### Results for films with (010) faces: mean nearest-neighbour distance, minimum direct gap and ionisation energy

For 13 films with (010) faces, the mean nearest-neighbour distance, minimum direct gap and ionisation energy were calculated with PBEsol, using Quantum ESPRESSO. The results are given in the table below.

```json
[
  {"crystal": "HfSiO4(010)", "crystal structure": "Cmmm", "film": "9.8 Å", "mean nearest-neighbour distance (Å)": 1.854, "minimum direct gap (eV)": 1.155, "ionisation energy (eV)": 6.80},
  {"crystal": "AgBiO2(010)", "crystal structure": "C2/m", "film": "8.8 Å", "mean nearest-neighbour distance (Å)": 2.063, "minimum direct gap (eV)": 1.171, "ionisation energy (eV)": 4.63},
  {"crystal": "HfSnO4(010)", "crystal structure": "P2_1/c", "film": "4.8 Å", "mean nearest-neighbour distance (Å)": 1.976, "minimum direct gap (eV)": 2.368, "ionisation energy (eV)": 7.77},
  {"crystal": "Bi2O3(010)", "crystal structure": "P2_1/c", "film": "16.2 Å", "mean nearest-neighbour distance (Å)": 2.152, "minimum direct gap (eV)": 2.292, "ionisation energy (eV)": 5.07},
  {"crystal": "MgSnO2(010)", "crystal structure": "P2_1/m", "film": "3.5 Å", "mean nearest-neighbour distance (Å)": 2.003, "minimum direct gap (eV)": 1.777, "ionisation energy (eV)": 4.77},
  {"crystal": "Zn5TeSe3S(010)", "crystal structure": "Imm2", "film": "4.0 Å", "mean nearest-neighbour distance (Å)": 2.354, "minimum direct gap (eV)": 1.948, "ionisation energy (eV)": 5.31},
  {"crystal": "Zn2NCl(010)", "crystal structure": "Pna2_1", "film": "3.6 Å", "mean nearest-neighbour distance (Å)": 1.929, "minimum direct gap (eV)": 2.146, "ionisation energy (eV)": 5.75},
  {"crystal": "Al2SiGeO7(010)", "crystal structure": "Cm", "film": "3.9 Å", "mean nearest-neighbour distance (Å)": 1.755, "minimum direct gap (eV)": 1.196, "ionisation energy (eV)": 5.72},
  {"crystal": "KY2AgO4(010)", "crystal structure": "C2/m", "film": "8.6 Å", "mean nearest-neighbour distance (Å)": 2.175, "minimum direct gap (eV)": 2.575, "ionisation energy (eV)": 4.32},
  {"crystal": "Sr2ZnWO6(010)", "crystal structure": "P2_1/c", "film": "11.2 Å", "mean nearest-neighbour distance (Å)": 1.993, "minimum direct gap (eV)": 2.285, "ionisation energy (eV)": 6.08},
  {"crystal": "Li2NbSbO6(010)", "crystal structure": "Amm2", "film": "10.0 Å", "mean nearest-neighbour distance (Å)": 1.892, "minimum direct gap (eV)": 1.375, "ionisation energy (eV)": 7.56},
  {"crystal": "CaCdS2O8(010)", "crystal structure": "Amm2", "film": "10.4 Å", "mean nearest-neighbour distance (Å)": 1.623, "minimum direct gap (eV)": 3.701, "ionisation energy (eV)": 7.57},
  {"crystal": "LaYSc2O6(010)", "crystal structure": "Cm", "film": "6.9 Å", "mean nearest-neighbour distance (Å)": 2.042, "minimum direct gap (eV)": 2.805, "ionisation energy (eV)": 4.50}
]
```

The largest mean nearest-neighbour distance in the table belongs to Zn5TeSe3S(010), at 2.354 Å, and the smallest to CaCdS2O8(010), at 1.623 Å. As a general tendency, the mean nearest-neighbour distance is smaller where the ionisation energy is higher. An exception is found in HfSnO4(010) and Al2SiGeO7(010): although the ionisation energy of HfSnO4(010) is higher (7.77 eV against 5.72 eV), its mean nearest-neighbour distance is larger than that of Al2SiGeO7(010) (1.976 Å against 1.755 Å). Similarly, Zn5TeSe3S(010) and LaYSc2O6(010) do not conform. The ionisation energy of Zn5TeSe3S(010), 5.31 eV, is higher than the 4.50 eV of LaYSc2O6(010). Even so, the mean nearest-neighbour distance of Zn5TeSe3S(010) (2.354 Å) is larger than that of LaYSc2O6(010) (2.042 Å).